The following table contains the volume per atom, density, effective hole mass and effective electron mass of 17 crystals of space group Cm. These values were obtained by calculation with PBE, run in VASP 6.6.1.

```
crystal      volume per atom (Å³)  density (g/cm³)  hole mass (mₑ)  electron mass (mₑ)
Tl3AsSe2S                    31.1              6.7             0.5                0.36
ScAl3N4                      11.6              3.3             3.0                0.32
Al2GaInSiO8                  10.8              4.7             2.9                0.37
MgCd5Te5Se                   34.8              5.2             0.2                0.08
Y3Sc2InN6                    13.5              5.7             0.6                0.31
Al5Ga3Sb8                    30.2              4.5             0.1                0.03
Y2ScBN4                      17.4              3.5             1.8                0.47
ScIn5N6                      15.8              6.1             0.2                0.07
Al6Sb5P                      28.4              3.9             0.2                0.12
MgPb4Se2S3                   26.6              6.9             0.2                0.23
CaSiGe2S5                    21.7              3.2             0.5                1.48
In2TeS                       30.5              5.3             0.9                0.31
YAl2N3                       12.8              4.0             2.7                0.27
Li4SiGeTe6                   30.8              4.0             0.4                0.51
Zn3CdTe2SeS                  27.0              5.2             0.2                0.08
Zn3PbTe2SeS                  28.3              5.7             0.8                0.29
Al5AsP3N                     18.8              2.8             0.4                0.20
```

Of the crystals in the table, CaSiGe2S5 had the largest effective electron mass, at 1.48 mₑ, and Al5Ga3Sb8 the smallest, at 0.03 mₑ. On the whole, where the effective electron mass was larger, the effective hole mass was larger too. Compared with YAl2N3, Li4SiGeTe6 had a larger effective electron mass, 0.51 mₑ against 0.27 mₑ, and yet a smaller effective hole mass, 0.4 mₑ against 2.7 mₑ, contrary to the tendency. Another such case was found for CaSiGe2S5 and ScAl3N4. Of the two, CaSiGe2S5 had the larger effective electron mass, at 1.48 mₑ compared with 0.32 mₑ for ScAl3N4, but its effective hole mass was smaller, at 0.5 mₑ against 3.0 mₑ.